Calculations with AM05 in Quantum ESPRESSO gave the net spin moment per atom and degree of spin polarisation near the Fermi level of 11 crystals of two elements, which are listed in the table.

| crystal | structure | net moment per atom (μB) | degree of spin polarisation (%) |
|---|---|---|---|
| MnNi3 | Cu3Au type | 1.053 | 18.8 |
| TiTa2 | cubic Laves | 0.154 | 11.4 |
| Mn4N | Pm-3m | 0.285 | 58.6 |
| NiPd | WC type | 0.546 | 82.3 |
| FePt | R-3m | 1.583 | 50.2 |
| NiPt | R-3m | 0.502 | 65.8 |
| VPt3 | Cu3Au type | 0.310 | 74.1 |
| MnSi | P2_13 | 0.424 | 25.9 |
| MnPt3 | Cu3Au type | 1.044 | 30.7 |
| FeCo | CsCl type | 2.246 | 58.9 |
| CoPt | CsCl type | 1.154 | 86.3 |

Of all entries, CoPt gave the highest degree of spin polarisation near the Fermi level (86.3 %) and TiTa2 the lowest (11.4 %). No clear relation between the degree of spin polarisation near the Fermi level and the net spin moment per atom appeared in this table.